Each of the 10 films with (010) faces that contain oxygen in the table was calculated with PBE in Quantum ESPRESSO, and the table gives the resulting band gap, ionisation energy and surface energy.

| crystal | crystal structure | film | band gap (eV) | ionisation energy (eV) | surface energy (J/m²) |
|---|---|---|---|---|---|
| AlInCu2O4(010) | C2/m | 6.2 Å | 0.4 | 4.75 | 0.7 |
| Ba2LaNbO6(010) | C2/m | 6.1 Å | 2.2 | 4.58 | 0.8 |
| SiGeN2O(010) | Cc | 11.4 Å | 2.4 | 6.60 | 1.7 |
| Ta2O5(010) | Cmmm | 6.6 Å | 2.0 | 5.62 | 0.6 |
| MgBe3O4(010) | Cm | 5.7 Å | 4.1 | 6.03 | 0.8 |
| ZrGeO4(010) | P2_1/m | 7.4 Å | 3.3 | 7.08 | 0.6 |
| Mg2ZnO3(010) | C2/m | 9.1 Å | 1.5 | 5.17 | 1.7 |
| MgCd3O4(010) | Cm | 5.3 Å | 1.2 | 5.69 | 0.8 |
| AlGaCu2O4(010) | C2/m | 4.4 Å | 0.8 | 4.72 | 1.1 |
| AlIn2Cu3O6(010) | C2/m | 9.6 Å | 0.3 | 4.20 | 0.9 |

There is a general tendency for a larger band gap to go with a higher ionisation energy. A departure from this pattern is seen for Ba2LaNbO6(010) and MgCd3O4(010). Their band gaps are 2.2 eV and 1.2 eV, so Ba2LaNbO6(010) has the larger band gap, but the ionisation energies are 4.58 eV and 5.69 eV, so the ionisation energy of Ba2LaNbO6(010) is lower.